Each row of the table is one of 6 point defects in crystals that contain oxygen, and the columns give the gap between filled and empty levels and change in volume per atom. All values come from calculations with r2SCAN, run in the unnamed code.

```
crystal,crystal structure,defect,gap between filled and empty levels (eV),change in volume (%)
Si3SnO8,Immm,"In-doped, cell of 48 atoms",0.00,0.710
KNbO3,P4mm,"Ba-doped, cell of 40 atoms",0.00,-0.651
MgZn6CdO8,Cm,5.56% Al,0.00,-0.113
HfPbO3,R3c,"Al-doped, cell of 30 atoms",0.70,-4.846
Bi2SeO2,I4/mmm,10% In,1.10,-1.200
Ta2O5,Pmmn,6.25% Cr,1.13,-0.974
```

The change in volume per atom and the gap between filled and empty levels tend to run in opposite directions here: a larger change in volume per atom usually comes with a smaller gap between filled and empty levels. Ta2O5 with 6.25% Cr and Al-doped HfPbO3 go against this tendency. The change in volume per atom of Ta2O5 with 6.25% Cr (-0.974 %) is larger than that of Al-doped HfPbO3 (-4.846 %), yet its gap between filled and empty levels (1.13 eV) is larger than the gap between filled and empty levels of Al-doped HfPbO3 (0.70 eV).